# Results for crystals of space group Pmmm: mean nearest-neighbour distance, band gap and lattice parameter b

Using CP2K with revPBE+D3(BJ), I calculated the mean nearest-neighbour distance, band gap and lattice parameter b of 6 crystals of space group Pmmm, and these are the values. The mean atomic mass requires no calculation beyond the formula itself.

\begin{tabular}{lrrrr}
\hline
crystal & mean nearest-neighbour distance (Å) & mean atomic mass (u) & band gap (eV) & b (Å) \\
\hline
CsPbI2Br & 3.3169 & 135 & 2.1 & 5.90 \\
Si2GeSnO8 & 1.8286 & 31 & 2.1 & 6.18 \\
Rb2SnPbIBr5 & 3.1608 & 102 & 0.8 & 6.11 \\
Rb2GeSnIBr5 & 3.0545 & 89 & 0.2 & 5.84 \\
Rb2CdSnIBr5 & 3.0619 & 93 & 0.0 & 5.85 \\
SrCa & 3.9250 & 64 & 0.0 & 5.38 \\
\hline
\end{tabular}

The lattice parameter b and the band gap tend to go together: a larger lattice parameter b mostly comes with a larger band gap. This does not hold for Rb2SnPbIBr5 and CsPbI2Br. With 6.11 Å against 5.90 Å, Rb2SnPbIBr5 has the larger lattice parameter b, yet its band gap is smaller: 0.8 eV against 2.1 eV. At the top of the range in lattice parameter b is Si2GeSnO8 with 6.18 Å, at the bottom SrCa with 5.38 Å. I cannot tell from calculations of this kind whether all of these crystals can be made, and some exist only on paper.